Change in volume per atom, maximum gap near the Fermi level and distance to the site's neighbours of point defects in crystals that contain hafnium: calculated values

We calculated the change in volume per atom, maximum gap near the Fermi level and distance to the site's neighbours of 10 point defects in crystals that contain hafnium using r2SCAN+D3(BJ) as implemented in VASP 6.6.1. The table below collects the values.

```
crystal,crystal structure,defect,change in volume (%),max. gap near the Fermi level (eV),mean distance to neighbours (Å)
Hf3Se5S,P3m1,"Br-doped, cell of 36 atoms",-0.200,0.52,2.779
HfSe2,CdI2 type,5.56% In,-0.014,0.81,2.746
ZrHfS4,C2/m,16.7% Bi,0.520,1.33,2.745
Zr2HfS6,P-3m1,"Bi-doped, cell of 36 atoms",1.617,1.04,2.677
ZrHf2Se2S4,C2/m,25% As,-1.723,0.54,2.668
HfS2,CdI2 type,"Se-doped, cell of 27 atoms",0.880,1.37,2.658
Hf3SeS5,P3m1,"Zr-doped, cell of 36 atoms",0.154,0.89,2.612
Zr2HfSe6,P-31m,"Ti-doped, cell of 27 atoms",-1.494,0.53,2.588
HfSnS4,P3m1,"Zr-doped, cell of 24 atoms",0.254,1.45,2.562
ZrHf3Se8,P2/m,"P-doped, cell of 24 atoms",-1.899,0.57,2.525
```

The maximum gap near the Fermi level and the change in volume per atom tended to go up together in this table. Not every pair followed this tendency. Zr-doped HfSnS4 had the larger maximum gap near the Fermi level (1.45 eV against 1.04 eV for Bi-doped Zr2HfS6), yet its change in volume per atom was smaller: 0.254 % against 1.617 %.